Results for crystals of space group Immm: density, density of states near the Fermi level, formation energy and mean nearest-neighbour distance

The density, density of states near the Fermi level, formation energy and mean nearest-neighbour distance of 17 crystals of space group Immm were computed with Quantum ESPRESSO 7.5, using PBEsol, and are shown in the following table.

| crystal | density (g/cm³) | DOS within 0.2 eV of the Fermi level (states/eV per atom) | formation energy (eV/atom) | mean nearest-neighbour distance (Å) |
|---|---|---|---|---|
| VPt2 | 17.28 | 0.7 | -0.576 | 2.670 |
| Ta2NbC3 | 12.38 | 0.3 | -0.682 | 2.215 |
| Hf2NbCN2 | 11.96 | 0.3 | -1.490 | 2.226 |
| TiTa2C3 | 11.62 | 0.3 | -0.820 | 2.184 |
| ZrHf2C3 | 10.80 | 0.1 | -0.990 | 2.308 |
| Hf2TiC3 | 10.59 | 0.1 | -0.940 | 2.235 |
| Zr2Hf3C5 | 10.39 | 0.1 | -0.985 | 2.309 |
| TaNb2C3 | 10.14 | 0.3 | -0.662 | 2.216 |
| CuPb2O3 | 9.85 | 0.1 | -0.860 | 2.145 |
| Hg2PbTeSe2 | 9.40 | 0.3 | -0.188 | 2.837 |
| ZrRu2N3 | 9.14 | 0.7 | -0.349 | 2.107 |
| Mn2FeCo | 8.67 | 1.3 | 0.111 | 2.399 |
| HfTi2V2N5 | 7.84 | 0.6 | -1.628 | 2.073 |
| NiPt2Si6 | 7.62 | 0.3 | -0.465 | 2.376 |
| Ti2MoN3 | 6.84 | 0.4 | -1.444 | 2.088 |
| Ti4NbN5 | 6.16 | 0.4 | -1.823 | 2.103 |
| Ti4VN5 | 5.69 | 0.5 | -1.807 | 2.079 |

On the whole, a higher formation energy goes together with a larger mean nearest-neighbour distance in this table. The tendency does not hold for ZrRu2N3 and Zr2Hf3C5. With -0.349 eV/atom against -0.985 eV/atom, ZrRu2N3 has the higher formation energy, but with 2.107 Å against 2.309 Å, its mean nearest-neighbour distance is smaller. The largest mean nearest-neighbour distance in the table belongs to Hg2PbTeSe2, at 2.837 Å. The smallest belongs to HfTi2V2N5, at 2.073 Å.